The table lists 10 films that contain silicon with their electron affinity, ionisation energy and minimum direct gap. We calculate all values with PBEsol in GPAW 26.7.0. We take the structures as relaxed with PBE.

| crystal | crystal structure | film | electron affinity (eV) | ionisation energy (eV) | minimum direct gap (eV) |
|---|---|---|---|---|---|
| LiSi2N3(110) | Cmc2_1 | 13.8 Å | 1.87 | 5.6 | 3.9 |
| Si5Ge(100) | Imm2 | 3.9 Å, H-capped | 2.89 | 5.0 | 2.1 |
| Y2Si3N4O3(100) | P-42_1m | 11.5 Å | 2.96 | 4.6 | 1.7 |
| Si3Ge(11-20) | P3m1 | 7.8 Å, H-capped | 3.00 | 4.7 | 2.2 |
| SiGe(10-10) | wurtzite | 3.4 Å, H-capped | 3.12 | 4.8 | 1.7 |
| SiS2(110) | I-42d | 14.0 Å | 3.99 | 6.4 | 2.5 |
| Si3C(11-20) | R3m | 3.4 Å | 4.18 | 4.9 | 1.0 |
| SnGeSiC(11-20) | R3m | 7.5 Å | 4.31 | 4.5 | 0.3 |
| CdSiAs2(110) | I-42d | 4.2 Å | 4.40 | 5.4 | 1.0 |
| Si2GeC(100) | Pmn2_1 | 10.0 Å | 4.50 | 4.9 | 0.6 |

Crystals with a larger electron affinity mostly have a smaller minimum direct gap. Y2Si3N4O3(100) has an electron affinity of 2.96 eV and a minimum direct gap of 1.7 eV. SiS2(110) has a larger electron affinity, 3.99 eV. Its minimum direct gap, 2.5 eV, is nonetheless larger. This pair goes against the trend. The mean minimum direct gap is 0.6 eV for the 3 crystals that contain carbon and 2.2 eV for all others.